The table lists work function and mean nearest-neighbour distance for 10 films that contain aluminium, calculated with r2SCAN in VASP 6.6.1.

```
crystal	crystal structure	film	work function (eV)	mean nearest-neighbour distance (Å)
Al2Ru(110)	I4/mmm	17.8 Å	4.43	2.5543
MgAlPt2(001)	P2_1	10.0 Å	4.02	2.5561
Ti3Al2Ga(100)	C2/m	4.2 Å	3.98	2.7609
Al4Cu(110)	I4/mmm	8.0 Å	4.46	2.6336
Al3CuPt(11-20)	P3m1	4.2 Å	4.75	2.5008
BaAlSi(11-20)	P-6m2	10.7 Å	3.15	2.8112
Al2In(11-20)	CdI2 type	7.5 Å	3.97	2.8066
AlRe2B2(110)	Cmmm	11.7 Å	4.84	2.0920
ZnAl4Ni(100)	I422	15.1 Å	4.36	2.4484
MnAl12(001)	Im-3	7.4 Å	4.03	2.5925
```

A larger work function tends to go with a smaller mean nearest-neighbour distance, with some exceptions. Al4Cu(110) is an exception: its work function is larger than that of MgAlPt2(001) (4.46 eV against 4.02 eV), yet its mean nearest-neighbour distance is larger (2.6336 Å against 2.5561 Å). Of all entries, AlRe2B2(110) has the largest work function and BaAlSi(11-20) the smallest work function, at 4.84 eV and 3.15 eV.